We calculated the density of states near the Fermi level and lattice parameter c for 7 crystals of space group I4_1md that contain germanium with PBEsol in VASP, and the results are listed below.

```json
[
  {"crystal": "TaGe", "DOS within 0.2 eV of the Fermi level (states/eV per atom)": 0.857, "c (Å)": 11.8373},
  {"crystal": "LiAlGe", "DOS within 0.2 eV of the Fermi level (states/eV per atom)": 0.337, "c (Å)": 14.7973},
  {"crystal": "LaPtGe", "DOS within 0.2 eV of the Fermi level (states/eV per atom)": 0.627, "c (Å)": 14.9245},
  {"crystal": "LaIrGe", "DOS within 0.2 eV of the Fermi level (states/eV per atom)": 0.513, "c (Å)": 14.1720},
  {"crystal": "CeAlGe", "DOS within 0.2 eV of the Fermi level (states/eV per atom)": 2.102, "c (Å)": 14.6987},
  {"crystal": "LaAlGe", "DOS within 0.2 eV of the Fermi level (states/eV per atom)": 0.183, "c (Å)": 14.7460},
  {"crystal": "BaAlGe", "DOS within 0.2 eV of the Fermi level (states/eV per atom)": 0.658, "c (Å)": 15.2689}
]
```

Of all the crystals in the table, CeAlGe has the highest density of states near the Fermi level, 2.102 states/eV per atom, and LaAlGe has the lowest, 0.183 states/eV per atom. If you compare the density of states near the Fermi level with the lattice parameter c, no clear pattern shows up in this table. If you take only the 3 crystals that contain lanthanum, their density of states near the Fermi level averages 0.441 states/eV per atom, compared with 0.988 states/eV per atom for the rest.